### Computed band gaps of crystals of space group R-3c

This log entry collects the band gaps of 8 crystals of space group R-3c, calculated at the LDA level in CP2K. The geometries used here come from an earlier relaxation with PBE. The mean atomic mass is not a calculated result but follows directly from the formula.

<table>
<tr><th>crystal</th><th>mean atomic mass (u)</th><th>band gap (eV)</th></tr>
<tr><td>MnCO3</td><td>23</td><td>1.972</td></tr>
<tr><td>Ga2O3</td><td>37</td><td>2.180</td></tr>
<tr><td>In2O3</td><td>56</td><td>0.747</td></tr>
<tr><td>TlFeO3</td><td>62</td><td>0.000</td></tr>
<tr><td>Ni2O3</td><td>33</td><td>0.000</td></tr>
<tr><td>Cr2O3</td><td>30</td><td>1.352</td></tr>
<tr><td>Zr3N2</td><td>60</td><td>0.000</td></tr>
<tr><td>Al2O3</td><td>20</td><td>5.615</td></tr>
</table>

- As a rule, though with exceptions, the band gap is smaller in crystals whose mean atomic mass is higher.
- An exception is Ga2O3 against Cr2O3. Its mean atomic mass is higher (37 u against 30 u), yet its band gap is larger (2.180 eV against 1.352 eV).
- A further pair goes against the trend as well. Compared with Ni2O3, In2O3 has the higher mean atomic mass, 56 u against 33 u, but its band gap, at 0.747 eV, is larger than the 0.000 eV of Ni2O3.
- Down one group of the periodic table: Al2O3 5.615 eV, Ga2O3 2.180 eV, In2O3 0.747 eV. The band gap goes down with each step.

Band gaps from LDA typically fall short of measured values.